## Gap between filled and empty levels, substitution energy and change in volume per atom computed for silicon-doped crystals that contain oxygen

The table below lists the gap between filled and empty levels, substitution energy and change in volume per atom of 11 silicon-doped crystals that contain oxygen, all calculated with r2SCAN in the unnamed plane-wave code.

| crystal | crystal structure | defect | gap between filled and empty levels (eV) | substitution energy (eV) | change in volume (%) |
|---|---|---|---|---|---|
| Ca2SnO4 | Pbam | Si-doped, cell of 28 atoms | 3.4 | -1.8 | -3.8 |
| Ba2SnO4 | I4/mmm | Si-doped, cell of 35 atoms | 3.3 | -1.9 | -3.2 |
| HfSn3O8 | C222 | Si-doped, cell of 48 atoms | 2.8 | -1.7 | -2.5 |
| Li2GeO3 | Cmc2_1 | Si-doped, cell of 36 atoms | 4.6 | -3.6 | -1.3 |
| Ba3SnO | Pm-3m | Si-doped, cell of 35 atoms | 0.0 | 1.3 | -0.8 |
| KNa2AsO4 | I-42m | Si-doped, cell of 32 atoms | 0.0 | -1.8 | -0.5 |
| Al3GaO6 | R3 | Si-doped, cell of 40 atoms | 0.0 | 2.3 | 0.4 |
| PbTiO3 | P4mm | Si-doped, cell of 40 atoms | 0.6 | 0.7 | 0.9 |
| Na7Al3O8 | P-1 | Si-doped, cell of 36 atoms | 0.0 | 1.6 | 1.4 |
| InBO3 | R-3c | Si-doped, cell of 40 atoms | 0.0 | 2.6 | 2.8 |
| CaO | rock salt | Si-doped, cell of 32 atoms | 0.0 | 11.2 | 6.1 |

Si-doped CaO stands out with the largest change in volume per atom, 6.1 %, whereas the smallest value, -3.8 %, is found for Si-doped Ca2SnO4. The change in volume per atom and the substitution energy broadly rise together: a larger change in volume per atom usually comes with a higher substitution energy.

A counterexample is Si-doped Li2GeO3, whose change in volume per atom (-1.3 %) is larger than that of Si-doped Ca2SnO4 (-3.8 %) but whose substitution energy (-3.6 eV) is lower than the value for Si-doped Ca2SnO4 (-1.8 eV). The 4 crystals that contain tin have a mean change in volume per atom of -2.6 %, compared with 1.4 % for the others.

All defects are taken as neutral, with energies referred to atoms exchanged with the pure elements.